The band gaps of crystals that contain hafnium

Calculations with LDA, run in VASP 6.6.1, supply the band gaps of the 8 crystals that contain hafnium in the table. Before these calculations, the crystal structures had been relaxed with PBE+D3(BJ). The formula alone determines the mean atomic mass, so this column is not a calculated result.

| crystal | structure | mean atomic mass (u) | band gap (eV) |
|---|---|---|---|
| HfTiPtSe6 | P3m1 | 99.47 | 0.000 |
| HfSnSe2S2 | Pm | 86.54 | 0.000 |
| Hf2Te2SeS | Cm | 120.54 | 0.000 |
| Hf3SnSe3S5 | Cm | 87.62 | 0.000 |
| Hf3Se2S4 | C2/m | 91.29 | 0.464 |
| ZrHfS4 | P-3m1 | 66.33 | 0.599 |
| HfPt3S8 | C2/m | 85.02 | 0.671 |
| HfS2 | CdI2 type | 80.87 | 0.681 |

As a rule, the crystals with the higher mean atomic mass show the smaller band gap. One exception involves Hf3Se2S4 and HfSnSe2S2. Although Hf3Se2S4 has the higher mean atomic mass, with 91.29 u against 86.54 u, its band gap of 0.464 eV is larger than that of HfSnSe2S2, 0.000 eV. Averaged over the 5 crystals that contain selenium, the band gap comes to 0.093 eV, compared with 0.650 eV for the rest.

LDA usually gives band gaps that are smaller than the measured values.